Films that contain sulfur and their electron affinity, ionisation energy and band gap

The table lists the electron affinity, ionisation energy and band gap of 9 films that contain sulfur. We calculate all values with PBE in SIESTA 5.4.2. Before these calculations, we relax the crystal structures with PBEsol.

```
crystal            crystal structure                   film  electron affinity (eV)  ionisation energy (eV)  band gap (eV)
MgZn2CdS4(11-20)                P3m1                  7.8 Å                    3.44                   6.291           2.85
ZrSnS4(110)                        –  8 Å, S at the surface                    5.09                   5.979           0.89
Zn3Hg2SeS4(11-20)                R3m                  5.9 Å                    3.75                   5.969           2.21
Zn2SeS(010)                       Cm                  9.7 Å                    3.24                   5.749           2.51
Zn2CdHgS4(010)                    Cm                  9.9 Å                    3.77                   5.685           1.92
GaInS2(100)                   Pmn2_1                  7.6 Å                    4.50                   5.573           1.07
Zn5TeSe2S2(11-20)                R3m                  7.9 Å                    3.10                   5.454           2.35
Cd4As2S(11-20)                  P3m1                  8.9 Å                    4.08                   5.061           0.98
SnS(010)                        Pnma                  4.0 Å                    3.85                   5.055           1.21
```

At 2.85 eV, the band gap of MgZn2CdS4(11-20) is the largest band gap in the table. The smallest band gap belongs to ZrSnS4(110), with 0.89 eV. Most crystals follow one pattern here: the larger the electron affinity, the smaller the band gap. Compared with Zn5TeSe2S2(11-20), MgZn2CdS4(11-20) goes against the trend. It has a larger electron affinity, 3.44 eV instead of 3.10 eV, and still its band gap of 2.85 eV is larger than the 2.35 eV of Zn5TeSe2S2(11-20). If we split the table, the 5 crystals that contain zinc reach a mean band gap of 2.37 eV, and the rest reach 1.04 eV.